Calculated outward shift of the neighbours, defect formation energy and maximum shift of a host atom of point defects in crystals that contain cobalt

We calculated the outward shift of the neighbours, defect formation energy and maximum shift of a host atom of 7 point defects in crystals that contain cobalt with MACE-MPA-0 in MACE 0.3.16. The results are collected in the table.

\begin{tabular}{lrrrrr}
\hline
crystal & crystal structure & defect & mean outward shift of neighbours (Å) & defect formation energy (eV) & max. shift of a host atom (Å) \\
\hline
CoNiB & Fmmm & Ni vacancy, −2.4\% biaxial strain in the (100) plane, cell of 23 atoms & -0.05 & 1.242 & 0.147 \\
Al6CoNiRu4 & Cmmm & Co-on-Al antisite (14-fold site), cell of 36 atoms & -0.01 & 2.205 & 0.048 \\
CoNiPt & P3m1 & Co-on-Ni antisite, cell of 27 atoms & -0.01 & 0.003 & 0.015 \\
CoIrSiGe & P2\_1 & Ir-on-Co antisite, cell of 32 atoms & 0.05 & 0.153 & 0.114 \\
ZrCo2Si2 & I4/mmm & Co-on-Si antisite, cell of 25 atoms & -0.03 & 2.046 & 0.038 \\
ZrCoBi & half-Heusler & Zr vacancy, cell of 23 atoms & 0.14 & 2.405 & 0.136 \\
Al6Co3NiRu2 & Pmmm & Ni-on-Al antisite (next to 6 Al, 4 Co, 2 Ni and 2 Ru), cell of 24 atoms & -0.01 & 1.763 & 0.073 \\
\hline
\end{tabular}

No clear link between the defect formation energy and the outward shift of the neighbours is apparent in these data.

The defects carry no charge, and the pure elements serve as the reservoir for exchanged atoms in the energies.